**Net spin moment per atom and mean nearest-neighbour distance for a set of crystals that contain manganese**

Here we consider 9 crystals that contain manganese and report their net spin moment per atom and mean nearest-neighbour distance, which were calculated at the r2SCAN level with VASP 6.6.1.

| crystal | structure | net moment per atom (μB) | mean nearest-neighbour distance (Å) |
|---|---|---|---|
| Mn3Sn | Fm-3m | 2.745 | 2.7641 |
| SrMn7O12 | Im-3 | 1.350 | 1.9763 |
| MnCrCo2Ge2 | P-3m1 | 1.293 | 2.4509 |
| Cs2MnS2 | Ibam | 1.000 | 2.8980 |
| Sc2MnFeO6 | R-3 | 0.700 | 1.9603 |
| SrMnNiAs2 | I-4m2 | 0.609 | 2.6036 |
| Na3MnAsCO7 | P2_1/m | 0.385 | 1.7472 |
| LaMnO3 | R-3 | 0.200 | 2.0242 |
| CsMnI3 | P6_3/mmc | 0.000 | 3.1556 |

There is no evident connection here between the net spin moment per atom and the mean nearest-neighbour distance.